**Results for aluminium-doped crystals: distance to the site's neighbours, change in volume per atom and substitution energy**

The table below lists distance to the site's neighbours, change in volume per atom and substitution energy for 14 aluminium-doped crystals, all calculated with PBE in the unnamed plane-wave code.

| crystal | crystal structure | defect | mean distance to neighbours (Å) | change in volume (%) | substitution energy (eV) |
|---|---|---|---|---|---|
| Si7Ge2C | Cm | Al-doped, cell of 40 atoms | 2.41 | 0.237 | 0.74 |
| Ti2CoNiO6 | R3 | Al-doped, cell of 40 atoms | 1.96 | -1.013 | -4.67 |
| Mg3ZnO4 | P2/m | Al-doped, cell of 32 atoms | 1.98 | 0.900 | -1.22 |
| GaInAsN | I2_12_12_1 | Al-doped, cell of 32 atoms | 2.22 | -1.940 | -1.17 |
| Mg2SiGeO6 | R3 | Al-doped, cell of 40 atoms | 1.93 | 1.191 | 1.76 |
| InGaZnO4 | R3m | Al-doped, cell of 49 atoms | 1.83 | 0.044 | -3.15 |
| Y2O3 | P-3m1 | Al-doped, cell of 45 atoms | 2.39 | -0.341 | 1.81 |
| Si3Ge5Sn2 | R3m | Al-doped, cell of 30 atoms | 2.51 | -1.780 | -0.20 |
| Na2CO3 | C2/m | Al-doped, cell of 48 atoms | 1.69 | 5.601 | 1.03 |
| CdHgTeSe | P3m1 | Al-doped, cell of 36 atoms | 2.61 | -0.379 | -0.19 |
| ZnAgPt2 | P4/mmm | Al-doped, cell of 32 atoms | 2.84 | -0.843 | -2.04 |
| Na2CoSnO4 | C2/m | Al-doped, cell of 32 atoms | 2.00 | -0.773 | -4.28 |
| MgHfSi2O7 | C2 | Al-doped, cell of 33 atoms | 1.79 | 1.275 | 2.24 |
| BN | zinc blende | Al-doped, cell of 54 atoms | 1.76 | 2.726 | 2.55 |

There is a clear tendency in the table for a larger distance to the site's neighbours to come with a smaller change in volume per atom. The tendency does not hold for Al-doped Si7Ge2C compared with Al-doped Ti2CoNiO6. Although the distance to the site's neighbours of Al-doped Si7Ge2C is larger, at 2.41 Å against 1.96 Å, its change in volume per atom of 0.237 % is larger than the -1.013 % of Al-doped Ti2CoNiO6. Among the crystals that contain oxygen, 8 in number, the mean distance to the site's neighbours is 1.95 Å. For the other crystals it is 2.39 Å.

A note on conventions: the defects are neutral, and atoms are exchanged with the pure elements.